### Calculated lattice parameter b, formation energy and lattice parameter a of crystals of space group P2/m that contain tellurium

The table below lists the lattice parameter b, formation energy and lattice parameter a of 7 crystals of space group P2/m that contain tellurium, calculated with r2SCAN+D3(BJ) in the unnamed plane-wave code. The formula alone determines the mean atomic mass, so that column is not a result of the calculations.

| crystal | b (Å) | formation energy (eV/atom) | a (Å) | mean atomic mass (u) |
|---|---|---|---|---|
| BiSbTe3 | 4.333 | -0.1988 | 7.522 | 142.7 |
| Bi4Te4SeS | 4.277 | -0.3522 | 7.410 | 145.7 |
| Sb4Te4SeS | 4.171 | -0.2031 | 7.230 | 110.8 |
| Sb4Te3S3 | 4.086 | -0.1855 | 6.911 | 96.6 |
| AsPTe3 | 3.966 | 0.1074 | 6.893 | 97.7 |
| As4Te4SeS | 3.920 | -0.0481 | 6.792 | 92.1 |
| TaPtTe4 | 3.878 | -0.2804 | 6.164 | 147.7 |

The highest formation energy in the table belongs to AsPTe3 (0.1074 eV/atom), the lowest to Bi4Te4SeS (-0.3522 eV/atom). Crystals with a higher mean atomic mass mostly have a lower formation energy.

Sb4Te4SeS and BiSbTe3 break the rule: BiSbTe3 has a higher mean atomic mass (142.7 u against 110.8 u) and still a higher formation energy (-0.1988 eV/atom against -0.2031 eV/atom). A series in which one element moves down its group shows the formation energy decreasing at every step: As4Te4SeS -0.0481 eV/atom, Sb4Te4SeS -0.2031 eV/atom, Bi4Te4SeS -0.3522 eV/atom. Keep in mind that such calculations cannot show whether every one of these crystals can be made, and some are known only on paper.